Debye temperature, longitudinal speed of sound and volume per atom in crystals of space group C2 that contain sulfur

The values in the following table are the Debye temperature, longitudinal speed of sound and volume per atom of 16 crystals of space group C2 that contain sulfur. I obtained them from PET-MAD-S 1.6 calculations carried out in UPET 0.3.1.

```
crystal       elastic Debye temperature (K)  longitudinal speed of sound (km/s)  volume per atom (Å³)
Cd6TeS5                                 194                               3.893                  26.8
In2Cu2SeS3                              257                               4.410                  22.0
Al2In2SeS5                              351                               5.621                  20.3
In2Au2SeS3                              155                               2.447                  25.1
Ge2Se3S                                 203                               3.118                  27.1
GaIn3Cd2S8                              222                               3.666                  25.3
In2Ag2SeS3                              169                               3.582                  25.3
CaAlInTe2S2                             189                               3.382                  31.1
ZnAlInTe2S2                             236                               3.824                  27.7
In2Ag2TeS3                              174                               3.531                  26.6
CdCu2SnSe2S2                            237                               4.140                  22.8
In2Ag2Te3S                              160                               3.216                  31.3
AlInHgTe2S2                             193                               3.220                  29.7
Al2In2Se5S                              279                               4.672                  22.5
Nb4P4SeS3                               450                               6.279                  16.6
Al2Cu2TeS3                              335                               5.254                  20.3
```

A higher longitudinal speed of sound mostly goes with a smaller volume per atom in this table. Compare ZnAlInTe2S2 and In2Au2SeS3. Although the longitudinal speed of sound of ZnAlInTe2S2 (3.824 km/s) is higher than that of In2Au2SeS3 (2.447 km/s), the volume per atom of ZnAlInTe2S2 (27.7 Å³) is larger than that of In2Au2SeS3 (25.1 Å³). I also find the tendency broken by CaAlInTe2S2 and Ge2Se3S. The longitudinal speed of sound of CaAlInTe2S2 is higher, 3.382 km/s compared with 3.118 km/s for Ge2Se3S, but its volume per atom is larger, at 31.1 Å³ against 27.1 Å³.